**Drude plasma energy and bulk modulus computed for crystals that contain yttrium**

The table lists 7 crystals that contain yttrium with their Drude plasma energy and bulk modulus. Every value comes from my PBEsol calculations in VASP 6.6.1.

| crystal | structure | Drude plasma energy (eV) | bulk modulus (GPa) |
|---|---|---|---|
| YBi | rock salt | 2.66 | 59.7 |
| YSb | rock salt | 2.77 | 65.5 |
| YGe | Cmcm | 3.78 | 87.2 |
| YSe | rock salt | 6.54 | 87.5 |
| YCu5 | P6/mmm | 5.74 | 126.2 |
| YPt3 | Cu3Au type | 4.99 | 196.4 |
| YHfN2 | R-3m | 6.44 | 228.1 |

I see a general trend: a higher bulk modulus usually comes with a higher Drude plasma energy. An exception I noticed is YPt3: its bulk modulus of 196.4 GPa is above the 87.5 GPa of YSe, but its Drude plasma energy, 4.99 eV, is lower than the 6.54 eV I get for YSe. Although YGe and YSe are about level in bulk modulus, at 87.2 GPa and 87.5 GPa, they are well apart in Drude plasma energy, at 3.78 eV and 6.54 eV. Of all the crystals here, YHfN2 has the highest bulk modulus, 228.1 GPa, and YBi the lowest bulk modulus, 59.7 GPa.